Below are the transverse speed of sound, bulk modulus and minimum optical phonon frequency of 20 crystals of three elements. The calculations used MACE-MPA-0+D3(BJ) as implemented in MACE.

```
crystal                    transverse speed of sound (km/s)  bulk modulus (GPa)  min. optical phonon at Γ (cm⁻¹)
SiCO4 (F-43m)                                          5.72               186.0                          −208.76
NaPO3 (R-3c)                                           5.13               241.8                            86.79
GeC2O6 (C2)                                            4.37               117.4                           159.68
MgTiO3 (C2/m)                                          4.32               157.1                           124.51
BaTiO3 (cubic perovskite)                              4.30               180.1                          −199.76
TaNb3N4 (Pmm2)                                         4.13               390.3                            98.00
Sc3TaO7 (Cmmm)                                         4.11               179.1                          −261.36
SnSiO4 (I4_1md)                                        3.95               219.1                           121.28
GaSiO3 (P-31m)                                         3.95               145.5                           175.60
TaSbO5 (Amm2)                                          3.51               188.7                            40.50
Al5As3P2 (R3m)                                         3.40                93.2                            55.62
Ce3SnO8 (C2/m)                                         2.92               186.0                           107.79
Ce3HfO8 (C2/m)                                         2.90               197.4                            48.81
ScInN2 (P3m1)                                          2.85               116.8                           111.93
Si3SnO8 (C2)                                           2.81                13.3                            74.27
CaPbO3 (R-3)                                           2.61               114.0                            93.88
SnSiO4 (P2_1)                                          2.60                28.8                            82.37
Al2InAs3 (C222)                                        2.53                76.0                            62.29
In2SbP (P-4m2)                                         1.87                53.6                            50.03
ZnTeO4 (F-43m)                                         1.53                53.2                           −99.17
```

The bulk modulus is highest for TaNb3N4, at 390.3 GPa, and lowest for Si3SnO8, at 13.3 GPa. Compared pair by pair, the crystal whose bulk modulus is higher usually has the higher transverse speed of sound too.

Ce3HfO8 and GeC2O6 run counter to this tendency. The bulk modulus of Ce3HfO8 (197.4 GPa) exceeds that of GeC2O6 (117.4 GPa), whereas the transverse speed of sound of Ce3HfO8 (2.90 km/s) is lower than that of GeC2O6 (4.37 km/s). Likewise, the transverse speed of sound of TaNb3N4 is lower than that of SiCO4 (4.13 km/s against 5.72 km/s), even though TaNb3N4 has the higher bulk modulus, 390.3 GPa against 186.0 GPa. Averaged over the 3 crystals that contain tantalum, the bulk modulus is 252.7 GPa. For the rest it is 128.2 GPa. The table lists imaginary phonon frequencies as negative numbers. Where one appears, the structure is not stable in this form.